The table below lists the lattice parameter a and elastic constant C12 of 12 crystals with the rock-salt structure, all calculated with LDA in VASP 6.6.1.

```
crystal	a (Å)	C12 (GPa)
ScGe	5.3953	24.02
ZnO	4.2253	167.98
SrS	5.9144	18.87
CaTe	6.2215	14.33
HgTe	5.9608	42.44
VB	4.2139	81.41
LaSe	5.9815	19.72
KF	5.1688	17.45
TiAs	5.0851	39.87
InN	4.6125	136.08
VSi	4.7994	57.35
KH	5.4723	6.43
```

The highest elastic constant C12 in the table belongs to ZnO (167.98 GPa). The lowest elastic constant C12 belongs to KH (6.43 GPa). A larger lattice parameter a mostly comes with a lower elastic constant C12 in this table, though not in every case. Exceptions exist. For HgTe, the lattice parameter a is 5.9608 Å and the elastic constant C12 42.44 GPa, for KF they are 5.1688 Å and 17.45 GPa, so the lattice parameter a of HgTe is larger while its elastic constant C12 is higher. Despite nearly matching lattice parameter a (4.2253 Å for ZnO, 4.2139 Å for VB), the two differ clearly in elastic constant C12, with 167.98 GPa and 81.41 GPa.